## Calculated volume per atom and band gap of crystals of space group R3m

For 18 crystals of space group R3m, the table gives the volume per atom and band gap obtained from PBE+D3(BJ) calculations in CP2K 2026.2.

<table>
<tr><th>crystal</th><th>volume per atom (Å³)</th><th>band gap (eV)</th></tr>
<tr><td>AlGaTeSe2</td><td>23.1</td><td>0.0</td></tr>
<tr><td>Hg2NF</td><td>19.8</td><td>0.0</td></tr>
<tr><td>GaAsTeSe2</td><td>23.9</td><td>0.0</td></tr>
<tr><td>Ga2AsP</td><td>21.6</td><td>0.9</td></tr>
<tr><td>Cd2SeS</td><td>27.1</td><td>0.7</td></tr>
<tr><td>CuBiTeSe</td><td>30.7</td><td>0.2</td></tr>
<tr><td>InGaZnO4</td><td>12.1</td><td>1.1</td></tr>
<tr><td>Ga2AsN</td><td>17.0</td><td>0.0</td></tr>
<tr><td>AlGaO3</td><td>10.3</td><td>1.9</td></tr>
<tr><td>GaInAsN</td><td>19.3</td><td>0.0</td></tr>
<tr><td>GaAuTeS</td><td>25.6</td><td>0.0</td></tr>
<tr><td>Al2SbAs</td><td>26.0</td><td>0.5</td></tr>
<tr><td>AlInAs2</td><td>25.6</td><td>0.5</td></tr>
<tr><td>ZnGeN2</td><td>11.8</td><td>0.0</td></tr>
<tr><td>GaIn3As4</td><td>27.4</td><td>0.0</td></tr>
<tr><td>In5Sb4As</td><td>34.0</td><td>0.0</td></tr>
<tr><td>CaSnNCl</td><td>20.6</td><td>1.6</td></tr>
<tr><td>Al2SbP</td><td>24.4</td><td>0.4</td></tr>
</table>

Among these crystals, In5Sb4As has the largest volume per atom, at 34.0 Å³, while AlGaO3 has the smallest, at 10.3 Å³. Across this set, the volume per atom does not follow the band gap in any clear way. On average, the volume per atom is 28.1 Å³ for the 3 crystals that contain antimony and 21.1 Å³ for the rest. The band gaps here come from PBE+D3(BJ), which usually gives values smaller than measured. Whether every one of these crystals can actually be made is not something these calculations can show. Some of them exist only on paper.